The table below collects the mean nearest-neighbour distance, elastic constant C12 and longitudinal speed of sound of 15 crystals that contain aluminium, all of them calculated with SevenNet-l3i5 in SevenNet.

| crystal | structure | mean nearest-neighbour distance (Å) | C12 (GPa) | longitudinal speed of sound (km/s) |
|---|---|---|---|---|
| Al4CN2O | I-42m | 1.92 | 146 | 9.7 |
| Mg2AlGa3O8 | R-3m | 1.97 | 118 | 7.6 |
| AlInO3 | R32 | 1.99 | 166 | 7.2 |
| NbAlO4 | I4_1/a | 1.84 | 173 | 7.2 |
| LiAlSn2O6 | R3 | 1.99 | 108 | 6.6 |
| AlRu | CsCl type | 2.60 | 148 | 6.1 |
| AlGaS3 | R-3 | 2.40 | 78 | 6.0 |
| La2LuAlO6 | R-3 | 2.06 | 126 | 5.7 |
| Al7Pd3 | Im-3m | 2.59 | 95 | 5.6 |
| AlCoRu | half-Heusler | 2.47 | 157 | 5.5 |
| Zr10AlSi6Sn | P-31m | 2.78 | 110 | 5.5 |
| Ta3AlC | Pm-3m | 2.31 | 143 | 5.3 |
| MgAl2Se4 | spinel | 2.57 | 57 | 4.9 |
| Ta2AlRu3 | P4/mmm | 2.69 | 228 | 4.8 |
| AlPd7 | I4/mmm | 2.74 | 164 | 4.8 |

La2LuAlO6 and Al7Pd3 have nearly the same longitudinal speed of sound, 5.7 km/s and 5.6 km/s, but their mean nearest-neighbour distances differ clearly, at 2.06 Å and 2.59 Å. The mean nearest-neighbour distance broadly moves against the longitudinal speed of sound, so that crystals whose longitudinal speed of sound is higher tend to have a mean nearest-neighbour distance that is smaller. Compare AlRu and Ta3AlC. Although the longitudinal speed of sound of AlRu is higher (6.1 km/s against 5.3 km/s), its mean nearest-neighbour distance (2.60 Å) is larger than the 2.31 Å of Ta3AlC.